Results for crystals that contain indium: density, minimum direct gap and mean nearest-neighbour distance

Below are the density, minimum direct gap and mean nearest-neighbour distance of 13 crystals that contain indium. All values come from calculations with PBEsol in SIESTA. Some of these crystals exist only on paper, and calculations like these do not show which of them can be made.

\begin{tabular}{lrrr}
\hline
crystal & density (g/cm³) & minimum direct gap (eV) & mean nearest-neighbour distance (Å) \\
\hline
Sc3InO6 (R3) & 4.82 & 3.8 & 2.066 \\
Y2InN3 (P-3m1) & 6.71 & 1.9 & 2.390 \\
LiInS2 (R-3m) & 4.15 & 1.7 & 2.644 \\
ScAl2In3N6 (Cm) & 5.35 & 1.4 & 1.996 \\
RbInTe2 (I4/mcm) & 5.33 & 1.2 & 3.059 \\
Ga2InP3 (P3m1) & 4.32 & 1.0 & 2.397 \\
InTlS2 (R-3m) & 6.74 & 0.9 & 2.778 \\
InCdPS (R3m) & 4.79 & 0.8 & 2.523 \\
Al3In2P4N (Cm) & 3.70 & 0.7 & 2.274 \\
ZnIn2O4 (Pnma) & 6.62 & 0.6 & 2.018 \\
YSc2InN4 (Pmm2) & 5.84 & 0.6 & 2.261 \\
LiInTeSe (P3m1) & 5.64 & 0.6 & 2.854 \\
GaInAsP (Pmm2) & 4.95 & 0.3 & 2.464 \\
\hline
\end{tabular}

In this table, the density and the minimum direct gap show no clear relation to each other. A mean minimum direct gap of 1.9 eV is found for the 3 crystals that contain scandium, against 1.0 eV for the remaining ones. Although Sc3InO6 and InCdPS are nearly equal in density, 4.82 g/cm³ against 4.79 g/cm³, they differ clearly in minimum direct gap, 3.8 eV against 0.8 eV.